Effective electron mass, volume per atom and density for a set of crystals of space group Pm-3m

Calculations with SCAN in VASP 6.6.1 provided the effective electron mass, volume per atom and density of 6 crystals of space group Pm-3m, which are summarized in the table below.

```
crystal   electron mass (mₑ)  volume per atom (Å³)  density (g/cm³)
Ca4TeS3                 0.40                25.426             3.14
Sr3PbO4                 0.32                17.248             6.43
Na4Br3Cl                0.34                24.600             3.10
Ca3SbCl3                0.46                29.874             2.77
Ca4Te3S                 0.37                30.222             3.95
Sr4TeS3                 0.39                30.252             3.94
```

- There is a general tendency for the density to be lower in crystals whose effective electron mass is larger.
- An exception is found in Sr4TeS3 and Na4Br3Cl. The effective electron mass is 0.39 mₑ for Sr4TeS3 and 0.34 mₑ for Na4Br3Cl, so Sr4TeS3 has the larger effective electron mass, while its density, 3.94 g/cm³, is higher than that of Na4Br3Cl, 3.10 g/cm³.
- Crystals that contain calcium, of which there are 3, show a mean density of 3.29 g/cm³, while the other crystals average 4.49 g/cm³.
- At the upper end of the density column stands Sr3PbO4 with 6.43 g/cm³. At the lower end stands Ca3SbCl3 with 2.77 g/cm³.